Here are 9 films with (001) faces that contain selenium with their minimum direct gap and surface energy. Every value comes from a PBEsol calculation run in the unnamed code.

| crystal | crystal structure | film | minimum direct gap (eV) | surface energy (J/m²) |
|---|---|---|---|---|
| ZrSeO(001) | P2_13 | 8.7 Å | 1.762 | 1.225 |
| SnSe(001) | rock salt | 8.9 Å | 0.200 | 0.301 |
| Ag2SeO4(001) | Fddd | 12.5 Å | 0.540 | 0.349 |
| TaInSe2S2(001) | P2_1/c | 6.3 Å | 1.004 | 0.309 |
| Bi2Se3(001) | Pnma | 11.4 Å | 1.183 | 0.284 |
| Sr5TeSe4(001) | I4/m | 12.6 Å | 2.013 | 0.365 |
| Te11Se(001) | C2 | 5.9 Å | 0.858 | 0.292 |
| Pb2TeSe(001) | C2/m | 21.8 Å | 0.423 | 0.395 |
| Na3SbSe4(001) | I-43m | 18.5 Å | 1.032 | 0.245 |

ZrSeO(001) has the highest surface energy in the table, at 1.225 J/m², and Na3SbSe4(001) the lowest, at 0.245 J/m². There is no clear trend linking minimum direct gap and surface energy among these crystals.